This brief records the mean nearest-neighbour distance and formation energy calculated for 8 crystals that contain zinc. All values came from MACE-MPA-0 calculations run in MACE.

| crystal | structure | mean nearest-neighbour distance (Å) | formation energy (eV/atom) |
|---|---|---|---|
| Sc3ZnGaCdO8 | R3m | 2.0634 | −2.703 |
| Zn3Pt | P-6m2 | 2.6768 | −0.212 |
| Zn5Se2S3 | Imm2 | 2.3917 | −0.535 |
| TiZnO3 | R-3 | 1.9158 | −2.535 |
| Zn2TeSe | Amm2 | 2.5615 | −0.361 |
| Mg2Zn | C2/m | 2.8095 | −0.038 |
| Mg2ZnPd | P4/mmm | 2.7920 | −0.429 |
| Zn3SeS2 | P3m1 | 2.3773 | −0.773 |

Mg2Zn had the largest mean nearest-neighbour distance, at 2.8095 Å, and TiZnO3 the smallest, at 1.9158 Å. The formation energy mostly rose with the mean nearest-neighbour distance across the table. Sc3ZnGaCdO8 and TiZnO3 went against this tendency. Sc3ZnGaCdO8 had the larger mean nearest-neighbour distance (2.0634 Å against 1.9158 Å), yet its formation energy (−2.703 eV/atom) was lower than that of TiZnO3 (−2.535 eV/atom).